Here we collect formation energy, net spin moment per atom and mean nearest-neighbour distance of 15 crystals that contain titanium, each value calculated with PBEsol using VASP.

```
crystal,structure,formation energy (eV/atom),net moment per atom (μB),mean nearest-neighbour distance (Å)
La3TiAl2O9,P4/mmm,-3.388,0.046,2.048
Y2TiAlO6,P4/mmm,-3.189,0.047,2.013
La2Ti3CoO10,I-4m2,-3.002,0.188,1.973
KHf2TiO6,Amm2,-2.973,0.100,2.053
Sr2TiCrO6,Fm-3m,-2.907,0.200,2.066
HfTiV2O8,Immm,-2.857,0.167,1.939
TiTaO4,R-3m,-2.771,0.164,2.076
HfTiTaRuO8,P-1,-2.666,0.083,1.976
TiV3O8,C222,-2.592,0.246,1.899
TiFeO3,Pnma,-2.203,0.800,1.967
TiMn2MoO7,Cm,-2.106,0.909,1.851
Ti2Mn3NiO8,R-3m,-2.001,1.181,1.926
ZrTi3CrN5,Cm,-1.623,0.161,2.050
TiCrN2,P-3m1,-1.231,0.552,2.058
CsTiI3,cubic perovskite,-1.129,0.400,3.084
```

- The formation energy and the net spin moment per atom tend to rise together here: a higher formation energy usually comes with a larger net spin moment per atom.
- HfTiTaRuO8 and La2Ti3CoO10 do not fit the tendency. With the higher formation energy (-2.666 eV/atom against -3.002 eV/atom), HfTiTaRuO8 still has the smaller net spin moment per atom (0.083 μB against 0.188 μB).
- The net spin moment per atom spans from 0.046 μB for La3TiAl2O9 to 1.181 μB for Ti2Mn3NiO8.

These calculations do not show whether all of these crystals can be made, and some exist only on paper.